In this section I turn to 11 films that contain gold. Their surface energy and minimum direct gap, as listed below, come from calculations with PBEsol that I carried out in GPAW 26.7.0.

\begin{tabular}{lrrrr}
\hline
crystal & crystal structure & film & surface energy (J/m²) & minimum direct gap (eV) \\
\hline
CsAuBr3(100) & I4/mmm & 7.6 Å & 0.131 & 1.497 \\
Au2S3(010) & Fdd2 & 10.6 Å & 0.496 & 0.337 \\
K3AuGe4(100) & Pmmn & 16.4 Å & 0.346 & 0.289 \\
Cs2CuAuO2(010) & C2/m & 8.7 Å & 0.231 & 0.877 \\
Hf2CoAuSn2(11-20) & R3m & 4.4 Å & 1.739 & 0.161 \\
InAuTe2(11-20) & P3m1 & 9.1 Å & 0.154 & 0.918 \\
NaAuSe(11-20) & P6\_3/mmc & 4.4 Å & 0.341 & 0.505 \\
AlAuTe2(11-20) & R3m & 4.5 Å & 0.085 & 1.981 \\
GaAuTe2(11-20) & R3m & 4.4 Å & 0.138 & 1.483 \\
GaAuTeSe(11-20) & R3m & 6.4 Å & 0.209 & 0.319 \\
Li2AlAuAs2(11-20) & R3m & 4.3 Å & 0.391 & 1.803 \\
\hline
\end{tabular}

- On the whole, crystals with a higher surface energy have a smaller minimum direct gap, although there are exceptions.
- I note an exception in Li2AlAuAs2(11-20) and GaAuTeSe(11-20). Although Li2AlAuAs2(11-20) has a higher surface energy (0.391 J/m²) than GaAuTeSe(11-20) (0.209 J/m²), its minimum direct gap of 1.803 eV is larger than the 0.319 eV found for GaAuTeSe(11-20).
- No crystal in the table exceeds Hf2CoAuSn2(11-20) in surface energy (1.739 J/m²), and none falls below AlAuTe2(11-20) (0.085 J/m²).